We calculated formation energy, density of states near the Fermi level and lattice parameter a for 13 crystals of space group P-62m that contain germanium. The runs used LDA in GPAW. Results are in the table. Mean atomic mass comes from the chemical formula, not from the calculations.

| crystal | formation energy (eV/atom) | DOS within 0.2 eV of the Fermi level (states/eV per atom) | mean atomic mass (u) | a (Å) |
|---|---|---|---|---|
| Ti3Co3Si2Ge | -0.81 | 0.73 | 49.9 | 5.9264 |
| Ti3Ir3Si2Ge | -0.89 | 0.67 | 94.3 | 6.2254 |
| Ti3Pd3Si2Ge | -0.84 | 0.53 | 65.7 | 6.3614 |
| ScFeGe | -0.67 | 0.69 | 57.8 | 6.5654 |
| ScZnGe | -0.59 | 0.78 | 61.0 | 6.6441 |
| ScAgGe | -0.67 | 0.19 | 75.2 | 6.7323 |
| Ti6Si2Ge | -0.71 | 0.61 | 46.2 | 6.8040 |
| ScRuGe | -0.84 | 0.31 | 72.9 | 6.8479 |
| MnPdGe | -0.18 | 0.33 | 78.0 | 6.9211 |
| Mo6Si2Ge | -0.20 | 0.59 | 78.3 | 6.9271 |
| Ta6Si2Ge | -0.37 | 0.85 | 134.9 | 7.0168 |
| W6Si2Ge | 0.04 | 0.60 | 136.9 | 7.0308 |
| CaCdGe | -0.57 | 0.10 | 75.0 | 7.1204 |

In most cases, a higher formation energy goes with a larger lattice parameter a. ScFeGe and ScRuGe do not fit. With -0.67 eV/atom against -0.84 eV/atom, ScFeGe has the higher formation energy. Its lattice parameter a, 6.5654 Å, is nonetheless smaller than that of ScRuGe, 6.8479 Å. Mean lattice parameter a: 6.3293 Å for the 4 crystals that contain titanium, 6.8673 Å for the rest.